The following table holds calculated values of the volume per atom and Fermi velocity for 10 crystals that contain ruthenium. The calculations were done with PBEsol in SIESTA 5.4.2.

```
crystal            volume per atom (Å³)  mean Fermi velocity (×10⁵ m/s)
Ti2RuMo (P4/mmm)                 14.799                             5.2
Ta2RuW (P4/mmm)                  16.061                             3.8
MnCoPtRu (P4mm)                  12.837                             2.7
Al2CoRu (Heusler)                12.393                             4.5
Ti2AlRu (P3m1)                   15.487                             2.6
VRu3 (Cu3Au type)                13.333                             4.5
Nb2Ru (I4/mmm)                   16.266                             4.1
FeRu (CsCl type)                 12.508                             3.8
MnCoRu2 (P3m1)                   11.936                             3.3
Nb2CuRu (Cmmm)                   15.051                             4.5
```

When the crystals are compared by volume per atom and by Fermi velocity, no clear connection between the two is found. The highest Fermi velocity in the table is found for Ti2RuMo (5.2 ×10⁵ m/s), and the lowest for Ti2AlRu (2.6 ×10⁵ m/s).